The table lists 7 crystals of space group P3_221 with their minimum direct gap, density and volume per atom. We calculate all values with rev-vdW-DF2 in CP2K 2026.2.

| crystal | minimum direct gap (eV) | density (g/cm³) | volume per atom (Å³) |
|---|---|---|---|
| O | 3.524 | 2.17 | 12.3 |
| SiO2 | 6.471 | 2.69 | 12.4 |
| S | 1.875 | 2.25 | 23.6 |
| HgS | 1.084 | 7.92 | 24.4 |
| HgSe | 0.605 | 8.65 | 26.8 |
| Se | 0.913 | 4.67 | 28.1 |
| HgTe | 0.571 | 8.48 | 32.1 |

The density ranges from 2.17 g/cm³ for O to 8.65 g/cm³ for HgSe. The minimum direct gap and the density tend to move in opposite directions. A larger minimum direct gap usually goes with a lower density. An exception is SiO2 against O: SiO2 has the larger minimum direct gap of the two (6.471 eV against 3.524 eV), yet its density of 2.69 g/cm³ is higher than that of O (2.17 g/cm³). Go down the group in the series HgS 7.92 g/cm³, HgSe 8.65 g/cm³, HgTe 8.48 g/cm³. The density goes up and down. Group the crystals. Those that contain mercury (3 of them) average 8.35 g/cm³ in density. The remaining ones average 2.94 g/cm³.